Here we look at 15 point defects in crystals that contain tin. Their substitution energy and density of states near the Fermi level were calculated with PBEsol, using GPAW 26.7.0, and are collected in the table.

\begin{tabular}{lrrrr}
\hline
crystal & crystal structure & defect & substitution energy (eV) & DOS within 0.4 eV of the Fermi level (states/eV per atom) \\
\hline
TiSn2Se6 & – & I-doped, sheet, cell of 27 atoms & -0.7 & 0.22 \\
CdAuSn2 & P-3m1 & Mg-doped, cell of 36 atoms & -0.6 & 0.36 \\
MgCu4Sn & F-43m & Pd-doped, cell of 24 atoms & -0.4 & 0.26 \\
SiGe2Sn & P3m1 & Ga-doped, cell of 36 atoms & -0.1 & 0.11 \\
Ge4SnC & P3m1 & Sb-doped, cell of 24 atoms & 0.1 & 0.20 \\
CdSnAs2 & R-3m & Ga-doped, cell of 28 atoms & 0.2 & 0.51 \\
Ge2Sn3 & R-3m & As-doped, cell of 30 atoms & 0.2 & 0.22 \\
NiCuAgSn & F-43m & Sb-doped, cell of 32 atoms & 0.3 & 0.40 \\
CuAuSn2 & R3 & Ag-doped, cell of 24 atoms & 0.5 & 0.34 \\
Sn & P6\_3/mmc & As-doped, cell of 36 atoms & 0.5 & 0.21 \\
Si2Ge3Sn & P3m1 & Sb-doped, cell of 24 atoms & 0.5 & 0.16 \\
Si2Ge7Sn & R3m & As-doped, cell of 30 atoms & 0.5 & 0.16 \\
Si4Ge3Sn & P3m1 & Pb-doped, cell of 32 atoms & 0.8 & 0.09 \\
Fe3Sn & Fm-3m & Pb-doped, cell of 32 atoms & 1.4 & 0.89 \\
Ge2Sn & P3m1 & Mn-doped, cell of 24 atoms & 1.6 & 0.20 \\
\hline
\end{tabular}

Comparing the substitution energy and the density of states near the Fermi level column, we find no clear trend between them. The highest density of states near the Fermi level in the table is that of Pb-doped Fe3Sn, at 0.89 states/eV per atom. At the other end stands Pb-doped Si4Ge3Sn, with 0.09 states/eV per atom. The 7 crystals that contain germanium have a mean density of states near the Fermi level of 0.16 states/eV per atom. The others have a mean of 0.40 states/eV per atom.